Calculated volume per atom, maximum atomic spin moment, formation energy and density for crystals that contain tin

Below are volume per atom, maximum atomic spin moment, formation energy and density for 8 crystals that contain tin. All values come from PBEsol calculations run in VASP.

```
crystal     structure  volume per atom (Å³)  max. spin moment of an atom (μB)  formation energy (eV/atom)  density (g/cm³)
LaCeCu2Sn2      P-6m2                  23.1                               0.6                      -0.526              7.7
CeHgSn         P6_3mc                  25.1                               0.9                      -0.457             10.1
CoNi2Sn2S2       C2/m                  15.5                               0.6                      -0.446              7.3
FePdSn2        P6/mmm                  18.8                               2.0                      -0.229              8.8
Co3SnC          Pm-3m                  10.9                               0.5                      -0.077              9.4
FeSn           P6/mmm                  17.1                               1.8                      -0.064              8.5
ZnCr4SnC2       P-6m2                  11.6                               0.6                      -0.015              7.5
Mn3Co3Sn2       P-4m2                  13.3                               3.0                       0.085              9.0
```

No consistent trend connects the densities to the maximum atomic spin moments in this set. No crystal in the table exceeds the density of CeHgSn, 10.1 g/cm³, and none falls below that of CoNi2Sn2S2, 7.3 g/cm³.